Calculated data: Fermi velocity and density of states near the Fermi level of 13 crystals of two elements. Method: G0W0@PBE. Program: VASP. The crystal structures come from an earlier relaxation with r2SCAN.

| crystal | structure | mean Fermi velocity (×10⁵ m/s) | DOS within 0.2 eV of the Fermi level (states/eV per atom) |
|---|---|---|---|
| HfN | rock salt | 11.5 | 0.29 |
| VRe | CsCl type | 4.5 | 0.38 |
| YO | rock salt | 8.4 | 0.41 |
| YS | rock salt | 8.9 | 0.44 |
| YSe | rock salt | 8.6 | 0.49 |
| AlNi | CsCl type | 5.6 | 0.53 |
| TiAl3 | Cu3Au type | 5.3 | 0.62 |
| Al3W | I4/mmm | 4.1 | 0.66 |
| GaCo | CsCl type | 2.2 | 0.68 |
| VMo | CsCl type | 5.4 | 0.86 |
| VCr | CsCl type | 4.3 | 1.00 |
| TiRh | P4/mmm | 3.7 | 1.06 |
| PtRu | P4/mmm | 4.7 | 1.37 |

There is a tendency here. Crystals with a higher Fermi velocity usually have a lower density of states near the Fermi level. AlNi goes against this: its Fermi velocity is higher than that of VRe (5.6 ×10⁵ m/s against 4.5 ×10⁵ m/s), yet its density of states near the Fermi level is higher (0.53 states/eV per atom against 0.38 states/eV per atom).

PtRu and GaCo also break the trend. PtRu has the higher Fermi velocity (4.7 ×10⁵ m/s against 2.2 ×10⁵ m/s), but its density of states near the Fermi level of 1.37 states/eV per atom is higher than the 0.68 states/eV per atom of GaCo. Crystals that contain yttrium number 3. On average their Fermi velocity is 8.6 ×10⁵ m/s. For the remaining crystals it is 5.1 ×10⁵ m/s. Down one group: YO 8.4 ×10⁵ m/s, YS 8.9 ×10⁵ m/s, YSe 8.6 ×10⁵ m/s. The Fermi velocity does not change in one direction. The highest Fermi velocity is that of HfN, at 11.5 ×10⁵ m/s. The lowest Fermi velocity is that of GaCo, at 2.2 ×10⁵ m/s.